Using VASP 6.6.1 with AM05, we calculated the distance to the site's neighbours and change in volume per atom for 7 point defects in crystals that contain germanium. The table shows what came out.

| crystal | crystal structure | defect | mean distance to neighbours (Å) | change in volume (%) |
|---|---|---|---|---|
| SiGe2 | P3m1 | N-doped, cell of 24 atoms | 2.0897 | -4.65 |
| Ge | diamond | 3.12% N | 2.1194 | -3.13 |
| SiGe2Pb | P-4m2 | 12.5% Ga | 2.4598 | -2.19 |
| Ge3Sn | P3m1 | 11.1% P | 2.5250 | -1.35 |
| Mg2Ge | antifluorite | Au-doped, cell of 24 atoms | 2.7604 | -1.04 |
| SiGe7 | R3m | Al-doped, cell of 32 atoms | 2.4581 | 0.73 |
| Co2SiGe | P2_1 | 25% Sb | 2.6946 | 5.64 |

The change in volume per atom and the distance to the site's neighbours mostly rise together here. The tendency does not hold everywhere. Compare Al-doped SiGe7 and Ge3Sn with 11.1% P: the change in volume per atom is 0.73 % for Al-doped SiGe7 and -1.35 % for Ge3Sn with 11.1% P, while the distance to the site's neighbours is 2.4581 Å for Al-doped SiGe7 and 2.5250 Å for Ge3Sn with 11.1% P, so the distance to the site's neighbours of Al-doped SiGe7 is smaller. The largest change in volume per atom belongs to Co2SiGe with 25% Sb (5.64 %). The smallest change in volume per atom belongs to N-doped SiGe2 (-4.65 %).